**Computed band gaps across crystals that contain tin**

Calculated band gaps for 14 crystals that contain tin (HSE06, VASP). These calculations use geometries relaxed earlier with r2SCAN. Unlike the other columns, the mean atomic mass follows from the formula alone.

| crystal | structure | mean atomic mass (u) | band gap (eV) |
|---|---|---|---|
| RbSn4P3O12 | F-43c | 42.26 | 4.9 |
| Ba3HfSnO7 | I4mm | 68.43 | 4.5 |
| HfSnO4 | P2_1/c | 60.20 | 4.4 |
| SnSiO4 | P2_1/c | 35.13 | 4.1 |
| Mg2GeSnAsP3 | P1 | 50.97 | 2.1 |
| Mg2GeSnAs2P2 | C2 | 56.47 | 1.9 |
| HfSnS4 | I-4m2 | 70.91 | 1.6 |
| BeAg2SnSe4 | I-4 | 82.42 | 1.4 |
| ZnSnO2 | Pm | 54.02 | 1.1 |
| Zn2Cu4GeSnSe8 | Amm2 | 75.50 | 0.7 |
| Si5Ge5Sn2 | P3m1 | 61.75 | 0.5 |
| ZnCdSn2As4 | I-4 | 89.36 | 0.5 |
| Si3Sn5 | Cm | 84.73 | 0.2 |
| Si7Sn9 | P3m1 | 79.06 | 0.0 |

Of all entries, RbSn4P3O12 shows the largest band gap (4.9 eV) and Si7Sn9 the smallest (0.0 eV). On the whole, crystals with a higher mean atomic mass have a smaller band gap, though not without exception. The trend fails for Ba3HfSnO7 and ZnSnO2. Although the mean atomic mass of Ba3HfSnO7 is higher (68.43 u, against 54.02 u), its band gap is larger, at 4.5 eV against 1.1 eV. For the 5 entries that contain oxygen, the mean band gap comes to 3.8 eV, against 1.0 eV for the others.